The table below lists the lattice parameter a, lattice parameter b, maximum zone-centre phonon frequency without LO shift and shear modulus of 6 crystals of space group P2/m that contain oxygen, all calculated with PET-OMAD-S in UPET.

| crystal | a (Å) | b (Å) | max. phonon at Γ, no LO shift (cm⁻¹) | shear modulus (GPa) |
|---|---|---|---|---|
| Nb2PNO | 5.40 | 2.85 | 722 | 47 |
| ZrW3O8 | 4.98 | 2.77 | 725 | 107 |
| TaW3O8 | 4.96 | 2.71 | 730 | 127 |
| HfW3O8 | 4.94 | 2.80 | 723 | 102 |
| Ti2NbWO8 | 4.75 | 2.89 | 686 | 91 |
| PtSnO4 | 4.65 | 3.21 | 740 | 86 |

The shear modulus and the lattice parameter b mostly move in opposite directions here, with a higher shear modulus usually meaning a smaller lattice parameter b. The tendency does not hold for Ti2NbWO8 and Nb2PNO. Although Ti2NbWO8 has a higher shear modulus (91 GPa against 47 GPa), its lattice parameter b (2.89 Å) is larger than that of Nb2PNO (2.85 Å). TaW3O8 has the highest shear modulus in the table, at 127 GPa. The lowest shear modulus belongs to Nb2PNO, at 47 GPa.